We report the formation energy, reflectance at 589 nm and extinction coefficient at 193 nm of 13 crystals that contain aluminium, calculated at the r2SCAN level with VASP.

\begin{tabular}{lrrr}
\hline
crystal & formation energy (eV/atom) & reflectance at 589 nm (\%) & extinction coefficient at 193 nm \\
\hline
Al2Te3 (I4\_1md) & -0.541 & 22.4 & 2.26 \\
AlGa7C6 (Pm) & 0.335 & 31.3 & 2.14 \\
Al3GaC3 (Pm) & -0.104 & 24.6 & 2.11 \\
Al2TeSeS (Cc) & -0.961 & 19.3 & 2.03 \\
AlCuSe2 (R3m) & -0.661 & 25.5 & 2.02 \\
Al3GaTe2Se2S2 (P1) & -0.881 & 20.6 & 1.98 \\
TaNbAl2O8 (P2) & -3.190 & 14.7 & 1.22 \\
ScAl2Ag3O6 (C2/m) & -2.303 & 18.3 & 1.04 \\
Li8AlGa3Rh4 (P-43m) & -0.514 & 68.2 & 1.02 \\
La2AlInO6 (R-3) & -3.222 & 13.0 & 1.00 \\
La2AlGaO6 (R-3) & -3.347 & 13.1 & 0.98 \\
AlCuS2 (I-42d) & -0.986 & 20.7 & 0.97 \\
AlCuO2 (P6\_3/mmc) & -2.338 & 18.1 & 0.69 \\
\hline
\end{tabular}

The extinction coefficient at 193 nm is highest for Al2Te3 (2.26) and lowest for AlCuO2 (0.69). The extinction coefficient at 193 nm and the formation energy broadly rise together: where the extinction coefficient at 193 nm is higher, the formation energy is mostly higher. An exception appears for Al2TeSeS and Li8AlGa3Rh4, where Al2TeSeS has the higher extinction coefficient at 193 nm (2.03 against 1.02) but a lower formation energy (-0.961 eV/atom against -0.514 eV/atom). The extinction coefficient at 193 nm hardly separates La2AlGaO6 (0.98) from AlCuS2 (0.97), whereas the formation energy does (-3.347 eV/atom versus -0.986 eV/atom).